Computed extinction coefficient at 193 nm, refractive index at 193 nm and Poisson's ratio for a set of crystals with the cubic perovskite structure

For 10 crystals with the cubic perovskite structure, the extinction coefficient at 193 nm, refractive index at 193 nm and Poisson's ratio were calculated with r2SCAN in VASP 6.6.1. The results follow.

```json
[
  {"crystal": "BaSnO3", "extinction coefficient at 193 nm": 0.51, "refractive index at 193 nm": 2.623, "Poisson's ratio": 0.2280},
  {"crystal": "GdGaO3", "extinction coefficient at 193 nm": 1.07, "refractive index at 193 nm": 2.505, "Poisson's ratio": 0.2650},
  {"crystal": "MoPbO3", "extinction coefficient at 193 nm": 1.34, "refractive index at 193 nm": 2.341, "Poisson's ratio": 0.3819},
  {"crystal": "SrGeO3", "extinction coefficient at 193 nm": 0.20, "refractive index at 193 nm": 2.260, "Poisson's ratio": 0.2124},
  {"crystal": "LaAlO3", "extinction coefficient at 193 nm": 0.82, "refractive index at 193 nm": 2.181, "Poisson's ratio": 0.2302},
  {"crystal": "SrSiO3", "extinction coefficient at 193 nm": 0.10, "refractive index at 193 nm": 2.151, "Poisson's ratio": 0.2118},
  {"crystal": "BaMoO3", "extinction coefficient at 193 nm": 0.60, "refractive index at 193 nm": 2.063, "Poisson's ratio": 0.2928},
  {"crystal": "NbPbO3", "extinction coefficient at 193 nm": 1.44, "refractive index at 193 nm": 2.044, "Poisson's ratio": 0.3997},
  {"crystal": "KCdF3", "extinction coefficient at 193 nm": 0.27, "refractive index at 193 nm": 1.724, "Poisson's ratio": 0.3388},
  {"crystal": "BaNbO3", "extinction coefficient at 193 nm": 0.92, "refractive index at 193 nm": 1.211, "Poisson's ratio": 0.2764}
]
```

- The extinction coefficient at 193 nm and the Poisson's ratio broadly increase together across the table.
- GdGaO3 and KCdF3 depart from this. GdGaO3 has the higher extinction coefficient at 193 nm (1.07 against 0.27), yet its Poisson's ratio is lower (0.2650 against 0.3388).
- NbPbO3 shows the highest Poisson's ratio of the set, 0.3997, and SrSiO3 the lowest, 0.2118.